### Calculated change in volume per atom and distance to the site's neighbours of point defects in crystals that contain selenium

Here we collect the change in volume per atom and distance to the site's neighbours of 6 point defects in crystals that contain selenium. The values come from calculations with PBEsol+D3, run in SIESTA 5.4.2.

| crystal | crystal structure | defect | change in volume (%) | mean distance to neighbours (Å) |
|---|---|---|---|---|
| Bi2Te2Se | P2/m | 25% I | 2.2 | 3.33 |
| Cd2TeSe | R3m | Bi-doped, cell of 28 atoms | 1.5 | 3.00 |
| MgCdSe2 | P6_3mc | 6.25% Br | 2.2 | 2.80 |
| Mg3Se2S | P-3m1 | 16.7% Al | -0.3 | 2.68 |
| Cu3PSe4 | Pmn2_1 | 8.33% Hg | 2.7 | 2.63 |
| Hg8Se3S5 | P3m1 | 6.67% As | 0.2 | 2.51 |

In this set, the distance to the site's neighbours does not follow the change in volume per atom in any clear way.